The table gives calculated elastic constant C33, Fermi velocity and bulk modulus for 19 crystals of space group P4/mmm. The calculations were done in the unnamed code at the r2SCAN level.

| crystal | C33 (GPa) | mean Fermi velocity (×10⁵ m/s) | bulk modulus (GPa) |
|---|---|---|---|
| Cu2PtW | 204 | 3.0 | 217.90 |
| Nb2CuRu | 226 | 3.2 | 205.32 |
| Cu2RuMo | 269 | 3.6 | 226.73 |
| AgRu3 | 293 | 3.8 | 231.07 |
| Hf2AlCu | 168 | 3.9 | 125.21 |
| TiAlMo2 | 342 | 4.1 | 167.35 |
| TiInN2 | 295 | 4.3 | 222.19 |
| TiGa | 205 | 4.7 | 127.10 |
| CoRuMo2 | 427 | 4.8 | 284.48 |
| TaVW2 | 378 | 5.7 | 254.87 |
| Nb2SiC | 444 | 6.1 | 204.61 |
| PtWMo2 | 372 | 6.3 | 291.72 |
| HfTiCO | 549 | 6.4 | 251.29 |
| CaCuO2 | 199 | 6.8 | 137.04 |
| Al2CuRu | 264 | 7.0 | 173.44 |
| IrRu | 602 | 7.1 | 359.67 |
| Al2CuIr | 229 | 7.4 | 184.56 |
| ZrHfAsC | 384 | 7.8 | 166.53 |
| NbW3 | 489 | 8.1 | 281.60 |

The bulk modulus ranges from 125.21 GPa for Hf2AlCu up to 359.67 GPa for IrRu. In general, the bulk modulus and the elastic constant C33 go up together, although not in every case.

Cu2PtW and ZrHfAsC depart from this pattern. The bulk modulus is higher for Cu2PtW (217.90 GPa) than for ZrHfAsC (166.53 GPa), yet the elastic constant C33 of Cu2PtW, at 204 GPa, is lower than the 384 GPa found for ZrHfAsC. Although Nb2CuRu and Nb2SiC are very close in bulk modulus, at 205.32 GPa and 204.61 GPa, their elastic constants C33 of 226 GPa and 444 GPa are far apart.